For 10 films that contain arsenic, I calculated the electron affinity and ionisation energy with PBE as implemented in GPAW. The results are collected in the following table.

| crystal | crystal structure | film | electron affinity (eV) | ionisation energy (eV) |
|---|---|---|---|---|
| K4BeAsP(11-20) | R3m | 5.7 Å | 1.47 | 1.993 |
| K2Sn2SbAs(11-20) | P3m1 | 6.5 Å | 2.80 | 3.347 |
| SrIn2As2(11-20) | P6_3/mmc | 8.6 Å | 3.40 | 3.620 |
| CaGa2As2(11-20) | R-3m | 8.1 Å | 3.47 | 3.733 |
| In2SbAs(100) | Pmn2_1 | 4.5 Å | 3.74 | 4.968 |
| B2SbAs(11-20) | R3m | 3.6 Å | 3.82 | 4.970 |
| AlGaInAs3(100) | Imm2 | 8.3 Å | 3.94 | 4.995 |
| Ga3As2P(11-20) | P3m1 | 5.9 Å | 4.73 | 5.159 |
| Ga6AsP5(100) | C2 | 11.8 Å | 4.05 | 5.199 |
| Al2AsP(11-20) | R3m | 13.9 Å | 4.52 | 5.457 |

Of the crystals in the table, Ga3As2P(11-20) has the largest electron affinity (4.73 eV) and K4BeAsP(11-20) the smallest (1.47 eV). The electron affinity and the ionisation energy mostly rise together in this table: a larger electron affinity usually goes with a higher ionisation energy. The tendency does not hold for Ga3As2P(11-20) and Ga6AsP5(100). The electron affinity of Ga3As2P(11-20) is larger (4.73 eV, against 4.05 eV for Ga6AsP5(100)). Its ionisation energy is lower (5.159 eV, against 5.199 eV).